# Worked example with crystals of space group Imm2: longitudinal speed of sound, volume per atom and Young's modulus

The table below lists the longitudinal speed of sound, volume per atom and Young's modulus of 12 crystals of space group Imm2, all calculated with PBEsol in the unnamed code.

```
crystal,longitudinal speed of sound (km/s),volume per atom (Å³),Young's modulus (GPa)
ZrTiVN3,8.637,9.9,381.1
ZrTiNbN3,8.411,10.6,409.5
ZrNb2CN2,8.151,11.2,429.9
MgZn4S3O2,5.677,16.1,90.5
Na3LiAgBr2Cl3,3.720,21.9,35.1
Zn4BeTe2Se3,4.286,23.3,75.6
Zn3Hg2Se5,3.633,24.7,58.5
GaIn2As3,4.260,26.2,78.6
In5As4P,4.163,27.6,71.2
In5SbAs4,3.908,29.4,64.9
GaIn2Sb3,3.669,32.5,59.4
GaIn2Bi3,2.855,35.8,41.1
```

One trend stands out: when the longitudinal speed of sound is higher, the volume per atom is in most cases smaller. Looking closely, GaIn2As3 and Na3LiAgBr2Cl3 do not fit the pattern. The longitudinal speed of sound is 4.260 km/s for GaIn2As3 and 3.720 km/s for Na3LiAgBr2Cl3, while the volume per atom is 26.2 Å³ for GaIn2As3 and 21.9 Å³ for Na3LiAgBr2Cl3, so the volume per atom of GaIn2As3 is larger.

Another counterexample comes from In5SbAs4 and Zn3Hg2Se5. If you look at the longitudinal speed of sound, In5SbAs4 has the higher value (3.908 km/s against 3.633 km/s). Now look at the volume per atom. Here In5SbAs4 has 29.4 Å³ and Zn3Hg2Se5 has 24.7 Å³, so the volume per atom of In5SbAs4 is larger than that of Zn3Hg2Se5. A clear trend appears in GaIn2As3 26.2 Å³, GaIn2Sb3 32.5 Å³, GaIn2Bi3 35.8 Å³. Going down the group for the one element that changes, the volume per atom goes up at every step.

These results do not tell us which of the crystals can be made. Some of them have only ever existed on paper.